## Table of elastic constant C11 and lattice parameter a for crystals of space group F-43m that contain palladium

The table below lists 19 crystals of space group F-43m that contain palladium with their elastic constant C11 and lattice parameter a, all calculated with PET-OMat-S in UPET 0.3.1. Calculations of this kind do not show whether all of these crystals can be made, and some of them exist only on paper.

| crystal | C11 (GPa) | a (Å) |
|---|---|---|
| LiMgHgPd | 72.06 | 6.53 |
| FeCoPd2 | 135.44 | 6.05 |
| InAuPdSn | 55.52 | 6.91 |
| Li2InPd | 64.42 | 6.41 |
| LiMgCdPd | 73.82 | 6.52 |
| ZnBe4Pd | 283.40 | 6.18 |
| InNiCuPd | 112.15 | 6.16 |
| ZrPd5 | 227.87 | 7.36 |
| CoNi2Pd | 122.64 | 5.80 |
| ZnNiCuPd | 167.90 | 5.90 |
| ScPd5 | 196.31 | 7.38 |
| TiPd5 | 218.18 | 7.29 |
| ScZrPd4 | 199.75 | 7.49 |
| LiMgAuPd | 79.14 | 6.39 |
| CuAgPdSn | 106.40 | 6.44 |
| HfPd5 | 229.71 | 7.34 |
| LaGdPd4 | 143.58 | 7.81 |
| Cu2PdSn | 119.00 | 6.25 |
| MnNiPdGe | 121.76 | 6.02 |

The elastic constant C11 ranges from 55.52 GPa for InAuPdSn up to 283.40 GPa for ZnBe4Pd. Sorting by lattice parameter a does not put the elastic constant C11 in any recognizable order. Of these crystals, 4 contain lithium. Their mean elastic constant C11 is 72.36 GPa, while the others have a mean of 162.64 GPa. ZnBe4Pd and InNiCuPd have nearly the same lattice parameter a (6.18 Å and 6.16 Å), but clearly different elastic constants C11: 283.40 GPa and 112.15 GPa. For TiPd5 218.18 GPa, ZrPd5 227.87 GPa, HfPd5 229.71 GPa, where only one element moves down the group, the elastic constant C11 goes up each time.